Here 15 crystals that contain copper are listed with longitudinal speed of sound and elastic constant C13. These values were calculated in UPET 0.3.1 with PET-OMat-S.

| crystal | structure | longitudinal speed of sound (km/s) | C13 (GPa) |
|---|---|---|---|
| Mn2NiCu | R3m | 5.743 | 82.5 |
| CuPtSeO | R3m | 4.088 | 101.6 |
| Al3CuRu2 | P4/mmm | 6.331 | 96.3 |
| AlCoCu2 | R3m | 5.298 | 84.5 |
| Ti2CuRu | P4mm | 5.612 | 119.6 |
| Ta2CoCu | P4/mmm | 4.201 | 149.7 |
| Cu2PtW | P4/mmm | 4.073 | 174.8 |
| MnCuTe2 | P4/mmm | 3.406 | 28.9 |
| Ta2Cu | P4/mmm | 4.053 | 136.6 |
| CoCu2 | P-3m1 | 5.165 | 86.1 |
| Ti3AlCu2 | P4/mmm | 5.633 | 103.5 |
| CuPtIr | P3m1 | 4.526 | 152.9 |
| Co3NiCu8Ag4 | P3m1 | 4.577 | 81.8 |
| CuSn | NiAs type | 3.634 | 48.5 |
| GaCu2BiSe4 | I-4 | 3.353 | 45.3 |

The elastic constant C13 is highest for Cu2PtW (174.8 GPa). It is lowest for MnCuTe2 (28.9 GPa). Across this table, knowing the elastic constant C13 of a crystal says little about its longitudinal speed of sound. The elastic constant C13 hardly separates CuPtSeO (101.6 GPa) from Ti3AlCu2 (103.5 GPa). The longitudinal speed of sound does, at 4.088 km/s against 5.633 km/s.